With TPSS in VASP 6.6.1, the Fermi velocity and density of states near the Fermi level were calculated for 9 crystals of three elements, and the table collects the results. All structures used here had previously been relaxed with PBEsol. The mean atomic mass comes from the formula, not from the calculations.

| crystal | mean Fermi velocity (×10⁵ m/s) | mean atomic mass (u) | DOS within 0.2 eV of the Fermi level (states/eV per atom) |
|---|---|---|---|
| Hg2AsCl (P3m1) | 6.889 | 127.9 | 0.3 |
| Ti2SiO (Cmmm) | 3.506 | 35.0 | 0.3 |
| TaW2Mo (Pmmm) | 7.676 | 161.1 | 0.4 |
| PdPtS2 (P-3m1) | 3.919 | 91.4 | 0.4 |
| Hg2TeS (R-3m) | 5.799 | 140.2 | 0.5 |
| CuSbSe2 (P3m1) | 3.987 | 85.8 | 0.5 |
| Ta2CoCu (Amm2) | 1.912 | 121.1 | 1.0 |
| TiNbMo2 (P2/m) | 3.928 | 83.2 | 1.1 |
| CoNi2Ru (P-6m2) | 2.579 | 69.3 | 1.3 |

On the whole, the Fermi velocity rises with the mean atomic mass, though not in every case. The tendency does not hold for Ta2CoCu and TiNbMo2: the mean atomic mass of Ta2CoCu is higher (121.1 u against 83.2 u), but its Fermi velocity, 1.912 ×10⁵ m/s, is lower than that of TiNbMo2, 3.928 ×10⁵ m/s. The Fermi velocity ranges from 1.912 ×10⁵ m/s for Ta2CoCu to 7.676 ×10⁵ m/s for TaW2Mo.